All 13 crystals of space group I-4 in the table were calculated in VASP with HSE06, and the lattice parameter a, refractive index at 193 nm and refractive index at 589 nm given are the resulting values.

```json
[
  {"crystal": "SiGeO4", "a (Å)": 5.039, "refractive index at 193 nm": 1.61, "refractive index at 589 nm": 1.476},
  {"crystal": "Mg2SiSnAs4", "a (Å)": 5.988, "refractive index at 193 nm": 1.79, "refractive index at 589 nm": 3.431},
  {"crystal": "GeSnO4", "a (Å)": 5.451, "refractive index at 193 nm": 1.83, "refractive index at 589 nm": 1.565},
  {"crystal": "Zn4SiGeO8", "a (Å)": 7.101, "refractive index at 193 nm": 1.87, "refractive index at 589 nm": 1.717},
  {"crystal": "Sc2CuAgS4", "a (Å)": 5.598, "refractive index at 193 nm": 2.00, "refractive index at 589 nm": 2.526},
  {"crystal": "CuAgHgSiSe4", "a (Å)": 5.831, "refractive index at 193 nm": 2.18, "refractive index at 589 nm": 2.978},
  {"crystal": "TiGeO4", "a (Å)": 5.644, "refractive index at 193 nm": 2.27, "refractive index at 589 nm": 1.557},
  {"crystal": "ZnCuAgSiSe4", "a (Å)": 5.600, "refractive index at 193 nm": 2.29, "refractive index at 589 nm": 2.755},
  {"crystal": "AlGaAu2Se4", "a (Å)": 5.902, "refractive index at 193 nm": 2.36, "refractive index at 589 nm": 2.965},
  {"crystal": "AlGaAg2Se4", "a (Å)": 6.018, "refractive index at 193 nm": 2.37, "refractive index at 589 nm": 2.719},
  {"crystal": "MgCuAgSiSe4", "a (Å)": 5.763, "refractive index at 193 nm": 2.40, "refractive index at 589 nm": 2.593},
  {"crystal": "AlGaCu2Se4", "a (Å)": 5.642, "refractive index at 193 nm": 2.48, "refractive index at 589 nm": 2.863},
  {"crystal": "Li2AlGaSe4", "a (Å)": 5.868, "refractive index at 193 nm": 2.83, "refractive index at 589 nm": 2.305}
]
```

The refractive index at 193 nm ranges from 1.61 for SiGeO4 up to 2.83 for Li2AlGaSe4. There is no clear trend linking the refractive index at 193 nm to the lattice parameter a in this set.

Bear in mind that such calculations cannot tell us whether each of these crystals can be made, and some exist only on paper.